Crystals that contain scandium: band gap and effective electron mass

The following table gathers the band gap and effective electron mass of 6 crystals that contain scandium. All values come from calculations with HLE17, carried out in VASP. Before these calculations were made, the crystal structures had been relaxed with a different method, r2SCAN.

```
crystal            band gap (eV)  electron mass (mₑ)
ScAlSb2O6 (R3m)             3.96               0.657
YScNb2O8 (I-4)              3.56               4.827
ScNbO4 (I4_1/a)             3.43               2.134
Sc2GaIn2N5 (R-3m)           1.85               0.215
Sc2AlIn2N5 (R-3m)           1.81               0.570
YSc2In2N5 (R-3m)            1.19               0.461
```

The table suggests that the effective electron mass generally follows the band gap: crystals whose band gap is larger mostly have an effective electron mass that is larger too. Looking closely, ScAlSb2O6 and YScNb2O8 do not fit the pattern. The band gap is 3.96 eV for ScAlSb2O6 and 3.56 eV for YScNb2O8, while the effective electron mass is 0.657 mₑ for ScAlSb2O6 and 4.827 mₑ for YScNb2O8, so the effective electron mass of ScAlSb2O6 is smaller.